Calculations with LDA in SIESTA provide the ionisation energy and effective electron mass of the 13 sheets that contain sulfur compiled below. The crystal structures had been relaxed beforehand with PBE+D3(BJ).

| crystal | form | ionisation energy (eV) | electron mass (mₑ) |
|---|---|---|---|
| Bi2S2O | single layer | 5.3 | 0.12 |
| In2SeS | 2 layers | 5.9 | 0.18 |
| SnSeS | 2 layers | 6.3 | 0.32 |
| Hf2TiSnS8 | single layer | 6.4 | 0.33 |
| WSeS | single layer | 5.7 | 0.37 |
| W3MoS8 | single layer | 6.0 | 0.40 |
| WMoS4 | single layer | 6.0 | 0.42 |
| HfS2 | 5 layers | 6.3 | 0.43 |
| PtSnSe2S2 | 2 layers | 5.5 | 0.51 |
| MoSeS | 2 layers | 4.8 | 0.53 |
| GaS | 2 layers | 6.0 | 0.55 |
| Hf4TiS10 | 2 layers | 6.4 | 0.56 |
| Pd3P2S8 | 2 layers | 6.3 | 2.09 |

The effective electron mass of Pd3P2S8, 2.09 mₑ, is the largest effective electron mass in the set. At the other end lies Bi2S2O, with 0.12 mₑ. In this set, ionisation energy and effective electron mass do not appear to be related in any clear way.